**Single layers: mean nearest-neighbour distance, ionisation energy and band gap**

The table below lists the mean nearest-neighbour distance, ionisation energy and band gap of 8 single layers. All values were calculated with revPBE+D3 in SIESTA.

```
crystal	mean nearest-neighbour distance (Å)	ionisation energy (eV)	band gap (eV)
As2Te3	2.7765	4.761	0.60
As2Se3	2.5701	5.196	0.76
SrBi2Se4	2.9787	6.122	1.29
As2S3	2.3730	5.556	1.06
PbBi2Se4	2.9808	5.945	1.05
SnS2	2.6172	6.660	1.55
Sb2Te3	3.0691	4.949	0.83
CdBi2Se4	2.8727	5.794	0.89
```

The largest band gap belongs to SnS2 (1.55 eV), and the smallest to As2Te3 (0.60 eV). Crystals with a higher ionisation energy mostly have a larger band gap as well. As2Se3 and Sb2Te3 go against this. With 5.196 eV, As2Se3 has the higher ionisation energy (for Sb2Te3 it is 4.949 eV), but the band gap of As2Se3, 0.76 eV, is smaller than that of Sb2Te3, 0.83 eV. On average, the band gap is 0.81 eV for the 3 crystals that contain arsenic and 1.12 eV for the remaining ones.